## A table of volume per atom and degree of spin polarisation near the Fermi level for crystals that contain chromium

The table lists the calculated volume per atom and degree of spin polarisation near the Fermi level of 17 crystals that contain chromium, obtained at the LDA level with GPAW.

| crystal | structure | volume per atom (Å³) | degree of spin polarisation (%) |
|---|---|---|---|
| CrGaCo2 | Heusler | 10.979 | 95.13 |
| TiCrPb2O6 | P4/mmm | 11.295 | 91.01 |
| CrCo2Ge | Heusler | 11.044 | 76.77 |
| VCrO4 | Cmmm | 9.204 | 70.16 |
| MnCrGa2 | Heusler | 12.432 | 53.32 |
| MnCrAl2 | Heusler | 12.486 | 51.86 |
| Cr3Te | Fm-3m | 12.826 | 45.69 |
| TiCrCN | P4/mmm | 8.806 | 44.25 |
| TaCrC2 | R-3m | 9.434 | 43.04 |
| CrRh3 | Cu3Au type | 12.800 | 39.87 |
| CrPt5 | Cmmm | 14.222 | 38.61 |
| TaNbCrC3 | P3m1 | 9.904 | 38.19 |
| MnCrGe2 | Heusler | 12.256 | 26.12 |
| TaNbCrC3 | I4mm | 10.087 | 23.75 |
| CrN | rock salt | 7.958 | 16.11 |
| CrCu5 | Cmmm | 11.388 | 6.19 |
| MnCr3Si4 | R3 | 11.376 | 4.34 |

Knowing the volume per atom of a crystal here said little about its degree of spin polarisation near the Fermi level. TiCrPb2O6 and MnCr3Si4 matched closely in volume per atom, with 11.295 Å³ and 11.376 Å³, while their degrees of spin polarisation near the Fermi level of 91.01 % and 4.34 % were clearly apart. The degree of spin polarisation near the Fermi level ranged from 4.34 % for MnCr3Si4 to 95.13 % for CrGaCo2.